# A table of defect formation energy, maximum shift of a host atom and outward shift of the neighbours for point defects in crystals that contain magnesium

In the table that follows, each of 9 point defects in crystals that contain magnesium is listed with its defect formation energy, maximum shift of a host atom and outward shift of the neighbours, as calculated in SevenNet 0.13.0 with SevenNet-0.

| crystal | crystal structure | defect | defect formation energy (eV) | max. shift of a host atom (Å) | mean outward shift of neighbours (Å) |
|---|---|---|---|---|---|
| MgPb3Te2Se2 | R-3m | Pb vacancy (next to 6 Te), cell of 31 atoms | 0.9 | 0.2 | -0.05 |
| Mg7Zn | P-6m2 | Zn-on-Mg antisite (site 1 of 3), cell of 48 atoms | 0.0 | 0.2 | -0.06 |
| MgAlB4 | Immm | Al vacancy, cell of 23 atoms | 1.1 | 0.0 | 0.01 |
| Mg4ZnO5 | R-3m | Mg-on-Zn antisite, cell of 40 atoms | -2.8 | 0.0 | -0.03 |
| Mg2TiGeO6 | R3 | Mg vacancy (site 2 of 2), cell of 39 atoms | 7.7 | 0.2 | 0.12 |
| Mg4SiSnO8 | F-43m | Sn-on-Mg antisite, cell of 28 atoms | 4.9 | 0.4 | 0.15 |
| MgHgF4 | Cmmm | Hg-on-Mg antisite, −0.8% biaxial strain in the (100) plane, cell of 24 atoms | 6.3 | 0.4 | 0.24 |
| Mg2GeO4 | Imma | Mg vacancy (site 1 of 3), cell of 27 atoms | 8.5 | 0.2 | 0.11 |
| MgSn2Se2S | P-3m1 | Sn-on-S antisite, cell of 24 atoms | 1.3 | 0.1 | 0.07 |

Of all the crystals in the table, the Hg-on-Mg antisite in MgHgF4 has the largest outward shift of the neighbours, 0.24 Å, and the Zn-on-Mg antisite in Mg7Zn the smallest, -0.06 Å. If we order the crystals by defect formation energy, the outward shift of the neighbours mostly increases along the list, so a higher defect formation energy tends to come with a larger outward shift of the neighbours. A case that runs against it is the Mg vacancy in Mg2GeO4, whose defect formation energy of 8.5 eV exceeds the 4.9 eV of the Sn-on-Mg antisite in Mg4SiSnO8, while its outward shift of the neighbours of 0.11 Å is smaller than the value for the Sn-on-Mg antisite in Mg4SiSnO8, 0.15 Å. The defect energies are for neutral defects, with atoms exchanged with the pure elements.